Fermi velocity and density of states near the Fermi level of crystals that contain palladium: Calculated Values

For 10 crystals that contain palladium, the Fermi velocity and density of states near the Fermi level were calculated with PBE using CP2K, and the table gives the results. All calculations use structures previously relaxed with PBEsol. Of the quantities shown, the mean atomic mass is the one set by the formula alone.

| crystal | structure | mean Fermi velocity (×10⁵ m/s) | DOS within 0.2 eV of the Fermi level (states/eV per atom) | mean atomic mass (u) |
|---|---|---|---|---|
| PdPtSnSb | P3m1 | 7.2 | 0.43 | 135 |
| Pd2SiGe | P4/mmm | 6.7 | 0.48 | 78 |
| PdMoSi2 | P4/mmm | 4.0 | 0.55 | 65 |
| Pd2Si | antifluorite | 5.5 | 0.58 | 80 |
| FePd | C2/m | 3.9 | 0.65 | 81 |
| ScPd3 | Cu3Au type | 3.7 | 0.67 | 91 |
| Zr2ZnPd | P4/mmm | 3.5 | 0.81 | 89 |
| Fe2CoPd | P4/mmm | 3.8 | 0.92 | 69 |
| MgPd3 | Cu3Au type | 3.6 | 0.98 | 86 |
| NiPd | P4/mmm | 3.0 | 1.53 | 83 |

In most pairs, the crystal with the higher density of states near the Fermi level has the lower Fermi velocity. The tendency fails for Pd2Si and PdMoSi2. Although Pd2Si has the higher density of states near the Fermi level, 0.58 states/eV per atom against 0.55 states/eV per atom, its Fermi velocity of 5.5 ×10⁵ m/s is higher than the 4.0 ×10⁵ m/s of PdMoSi2. The highest Fermi velocity in the table belongs to PdPtSnSb, at 7.2 ×10⁵ m/s, and the lowest to NiPd, at 3.0 ×10⁵ m/s.